Below are the minimum direct gap, elastic constant C13, elastic constant C12 and elastic constant C33 of 10 crystals that contain scandium. They were calculated, not measured. The method was rVV10, and the program was the unnamed code.

```
crystal,minimum direct gap (eV),C13 (GPa),C12 (GPa),C33 (GPa)
MgSc2Se4 (R-3m),1.81,25.5,29.1,37.5
Sc2GeSb2Te7 (P3m1),0.53,23.2,21.5,56.4
ScSbTe2Se (R3m),0.91,19.9,24.8,49.4
Sc4GeTe7 (P-3m1),1.04,17.2,19.8,49.5
Sc2TeSe2 (R-3m),1.36,15.7,24.9,46.3
Sc2TeSe2 (R3m),1.07,15.2,23.6,49.9
Sc2Te2Se (R-3m),0.95,15.1,20.9,50.0
ScSiTe3 (P-31m),0.88,12.8,19.1,33.5
ScSiSe3 (P-31m),1.14,11.4,24.7,37.1
ScSiS3 (P-31m),1.15,9.8,29.3,37.9
```

Sorted by minimum direct gap, the table starts with Sc2GeSb2Te7 at 0.53 eV. It ends with MgSc2Se4 at 1.81 eV. In most pairs of crystals, the one with the higher elastic constant C12 also has the larger minimum direct gap.

Compare Sc2GeSb2Te7 with Sc4GeTe7. Sc2GeSb2Te7 has the higher elastic constant C12 of the two, 21.5 GPa against 19.8 GPa. Its minimum direct gap is still smaller, 0.53 eV against 1.04 eV. This pair is an exception. The series ScSiS3 1.15 eV, ScSiSe3 1.14 eV, ScSiTe3 0.88 eV differs in one element only. That element moves down its group, and the minimum direct gap drops with each step. A similar elastic constant C12 does not imply a similar minimum direct gap. MgSc2Se4 has 29.1 GPa and ScSiS3 has 29.3 GPa. The minimum direct gaps are 1.81 eV and 1.15 eV. Taken together, the 7 crystals that contain tellurium average 0.96 eV in minimum direct gap. The remaining crystals average 1.37 eV.